The table below lists the minimum direct gaps of 11 crystals of space group Cm, which we calculate with LDA in GPAW. We take the structures from an earlier relaxation with rev-vdW-DF2. The mean atomic mass needs no calculation, since the formula fixes it.

| crystal | mean atomic mass (u) | minimum direct gap (eV) |
|---|---|---|
| AlB5N6 | 13.76 | 2.8 |
| AlB4N5 | 14.03 | 2.6 |
| B3PN2 | 15.24 | 1.6 |
| B3AsN2 | 22.56 | 1.3 |
| GaB3P2N2 | 24.01 | 0.5 |
| ZnSnO2 | 54.02 | 2.0 |
| ZnGeSn2O4 | 54.93 | 1.2 |
| ZnSn3O4 | 60.69 | 1.2 |
| BaSn3O4 | 69.68 | 0.9 |
| WMoTe2Se2 | 115.49 | 0.9 |
| W2Mo2Te7S | 123.74 | 0.8 |

At the top of the range for minimum direct gap stands AlB5N6 with 2.8 eV. At the bottom stands GaB3P2N2 with 0.5 eV. The table shows a tendency for minimum direct gap to fall where mean atomic mass rises.

Compare ZnSn3O4 with GaB3P2N2: ZnSn3O4 has the higher mean atomic mass, 60.69 u against 24.01 u, while its minimum direct gap of 1.2 eV is larger than the 0.5 eV of GaB3P2N2. The tendency also fails for ZnSnO2 and B3AsN2. ZnSnO2 reaches a higher mean atomic mass than B3AsN2, 54.02 u against 22.56 u, and still ends up with a larger minimum direct gap: 2.0 eV compared with 1.3 eV.